Calculated effective electron mass and band gap of crystals that contain oxygen

Using HLE17 as implemented in VASP 6.6.1, the effective electron mass and band gap of 10 crystals that contain oxygen were calculated. The results are shown below. The crystal structures had been relaxed with HSE06 before these calculations. Unlike the other columns, the mean atomic mass comes from the formula alone and not from the calculations.

| crystal | electron mass (mₑ) | mean atomic mass (u) | band gap (eV) |
|---|---|---|---|
| SrCaGe2O6 (P4/mmm) | 0.18 | 36.9 | 0.857 |
| CaGeO3 (cubic perovskite) | 0.21 | 32.1 | 1.210 |
| SrCaGe2O6 (Pmma) | 0.21 | 36.9 | 0.845 |
| Ta2O5 (C2/m) | 0.82 | 63.1 | 3.315 |
| SbNO (I2_12_12_1) | 0.71 | 50.6 | 1.661 |
| TaNbO5 (Cm) | 0.85 | 50.6 | 3.020 |
| Y2ScCu3O6 (C2/m) | 0.88 | 42.5 | 3.168 |
| CaO (rock salt) | 0.67 | 28.0 | 4.509 |
| ZrO2 (P2_1/c) | 1.84 | 41.1 | 4.026 |
| LaTaO4 (Cmc2_1) | 5.64 | 64.0 | 2.863 |

In general, the effective electron mass tends to be larger where the mean atomic mass is higher, though not in every case. Not every pair follows the pattern. For Ta2O5 and ZrO2, the mean atomic masses are 63.1 u and 41.1 u, so Ta2O5 has the higher mean atomic mass, yet the effective electron masses are 0.82 mₑ and 1.84 mₑ, and the effective electron mass of Ta2O5 is the smaller one.

A further case of this kind is SrCaGe2O6 (P4/mmm) compared with CaO. Although SrCaGe2O6 (P4/mmm) has the higher mean atomic mass of the two, at 36.9 u against 28.0 u, its effective electron mass is smaller, at 0.18 mₑ against 0.67 mₑ. Averaged over the 3 crystals that contain tantalum, the effective electron mass is 2.44 mₑ, compared with 0.67 mₑ for the rest. Ta2O5 and LaTaO4 differ little in mean atomic mass (63.1 u and 64.0 u) but clearly in effective electron mass (0.82 mₑ and 5.64 mₑ). Of all entries, SrCaGe2O6 (P4/mmm) has the smallest effective electron mass at 0.18 mₑ, and LaTaO4 the largest at 5.64 mₑ.